# Exercise: electron affinity, ionisation energy and band gap for films that contain oxygen

We look at 10 films that contain oxygen. The table gives their electron affinity, ionisation energy and band gap. The values were calculated in VASP 6.6.1 with TPSS. The atomic positions and cells had already been relaxed with PBE.

```
crystal           crystal structure                    film  electron affinity (eV)  ionisation energy (eV)  band gap (eV)
V2Cd2O7(110)                   C2/m                  11.1 Å                   4.510                   7.218           2.71
CeO2(111)                  fluorite                   6.3 Å                   4.367                   6.234           1.87
MgSiO3(0001)                    R-3                   4.6 Å                   1.047                   4.458           3.41
ZrTiO4(001)                       –   8 Å, O at the surface                   3.619                   6.179           2.56
LiBiO3(11-20)                  R-3c                  10.9 Å                   7.212                   7.381           0.17
HfGeN2O(010)                     Cc                   9.3 Å                   2.607                   4.433           1.83
LaNbO4(001)                  I4_1/a                  11.7 Å                   2.936                   6.910           3.97
MgZnO2(11-20)                  P3m1                   9.9 Å                   3.590                   5.742           2.15
TiZnO3(0001)                    R-3                   4.7 Å                   3.001                   5.983           2.98
Zr3Ti3Se4O8(001)                  –  8 Å, Se at the surface                   5.180                   6.258           1.08
```

LiBiO3(11-20) has the highest ionisation energy in the table, 7.381 eV. The lowest ionisation energy belongs to HfGeN2O(010), with 4.433 eV. Crystals with a larger electron affinity mostly have a higher ionisation energy as well. The trend has exceptions. One is ZrTiO4(001). Its electron affinity is 3.619 eV, above the 2.936 eV of LaNbO4(001). But its ionisation energy, 6.179 eV, is lower than the 6.910 eV of LaNbO4(001).